Below are the lattice parameter b, lattice parameter a, formation energy and density of 11 crystals of space group Fmm2 that contain sulfur, each obtained from a PET-OMat-S calculation in UPET 0.3.1.

```
crystal       b (Å)    a (Å)  formation energy (eV/atom)  density (g/cm³)
Na3SbSe2S2    10.85  10.0194                     −0.7550             3.32
Cs4Ge3S3      10.49   9.1552                     −0.5732             3.65
Cs4Si3S3      10.63   8.6853                     −0.5151             3.21
ZnCd3Se2S2     8.44   8.3875                     −0.6561             4.93
Cu2HgGeTe2S2   8.37   8.3805                     −0.1676             6.01
MgZnCd2Se2S2   8.37   8.3030                     −0.8270             4.35
Zn2Cd2Se3S     8.33   8.2855                     −0.6664             5.05
Zn3CdSe2S2     8.10   8.0627                     −0.7162             4.73
MnCu2SnSe2S2   7.98   7.9888                     −0.3754             4.87
FeAg2SnS4      7.89   7.8828                     −0.2536             4.65
CoCu2SnS4      7.67   7.6707                     −0.3260             4.55
```

CoCu2SnS4 sits at the bottom in lattice parameter a with 7.6707 Å. Na3SbSe2S2 sits at the top with 10.0194 Å. A larger lattice parameter a mostly goes with a larger lattice parameter b in this table. Cs4Ge3S3 runs against this: its lattice parameter a is larger than that of Cs4Si3S3 (9.1552 Å against 8.6853 Å), yet its lattice parameter b is smaller (10.49 Å against 10.63 Å). The mean lattice parameter a is 7.8474 Å among the 3 crystals that contain tin and 8.6599 Å among the others.